# Calculated values of maximum atomic spin moment and work function across films with (100) faces

This data set lists the maximum atomic spin moment and work function of 10 films with (100) faces, all calculated with PBEsol in GPAW 26.7.0.

```
crystal,crystal structure,film,max. spin moment of an atom (μB),work function (eV)
MgCuO2(100),Pmn2_1,8.3 Å,0.4,5.185
PdPt3Ru(100),–,"8 Å, Ru at the surface",0.8,5.082
Co2NiCu(100),I4/mmm,5.1 Å,1.8,4.840
Mn2Au5(100),C2/m,9.0 Å,4.0,4.749
Mn2AlB2(100),Cmmm,8.6 Å,2.4,4.601
Mn2CuSn(100),Ama2,4.3 Å,3.3,4.469
MnGaFeBi(100),Pmn2_1,6.2 Å,3.1,4.304
FeCo(100),Cmmm,5.6 Å,2.9,4.256
CeRu2Si2(100),I4/mmm,6.2 Å,0.2,4.186
Ti2In4Cd(100),–,"10 Å, Cd at the surface",0.7,3.991
```

Among the crystals listed, the largest work function belongs to MgCuO2(100) (5.185 eV) and the smallest work function to Ti2In4Cd(100) (3.991 eV). The maximum atomic spin moments do not follow the work functions in any clear way across this set. The 3 crystals that contain copper have a mean work function of 4.831 eV, compared with 4.453 eV for the rest.